The table below lists the volume per atom, longitudinal speed of sound, maximum zone-centre phonon frequency without LO shift and shear modulus of 12 crystals of four elements, all calculated with SevenNet-0 in SevenNet.

| crystal | structure | volume per atom (Å³) | longitudinal speed of sound (km/s) | max. phonon at Γ, no LO shift (cm⁻¹) | shear modulus (GPa) |
|---|---|---|---|---|---|
| AlGaInSb3 | P3m1 | 32.20 | 3.48 | 276 | 14.0 |
| GaIn2Cu3Se6 | P-4m2 | 24.46 | 3.67 | 228 | 16.2 |
| FeSnBi2O6 | R3 | 13.98 | 3.85 | 597 | 28.8 |
| AlGaPt10P2 | Pmmm | 15.41 | 4.03 | 273 | 31.8 |
| GaInCu2O4 | Imm2 | 12.84 | 5.53 | 712 | 35.7 |
| Sr2ZrPbO6 | P4mm | 15.44 | 4.98 | 702 | 35.8 |
| TiTaNb2Co8 | P3m1 | 12.66 | 5.37 | 321 | 48.1 |
| SrSnSO2 | P4/mmm | 17.35 | 5.93 | 551 | 58.0 |
| Ba2NbFeO6 | Amm2 | 14.05 | 5.77 | 644 | 63.2 |
| Zr4Hf2P5C | P3m1 | 17.39 | 5.68 | 427 | 66.1 |
| MgAl4CdO8 | F-43m | 10.31 | 7.88 | 816 | 67.4 |
| ZrHfGe2O8 | I-4m2 | 12.04 | 6.92 | 847 | 79.6 |

No crystal here has a shear modulus above that of ZrHfGe2O8, 79.6 GPa, and none falls below that of AlGaInSb3, 14.0 GPa. Where the longitudinal speed of sound is higher, the shear modulus tends to be higher too. The trend does not hold for SrSnSO2 and Zr4Hf2P5C. The longitudinal speed of sound of SrSnSO2 (5.93 km/s) exceeds that of Zr4Hf2P5C (5.68 km/s), while the shear modulus of SrSnSO2 (58.0 GPa) is lower than the 66.1 GPa of Zr4Hf2P5C. The 4 crystals that contain gallium have a mean shear modulus of 24.4 GPa, while the others average 55.9 GPa.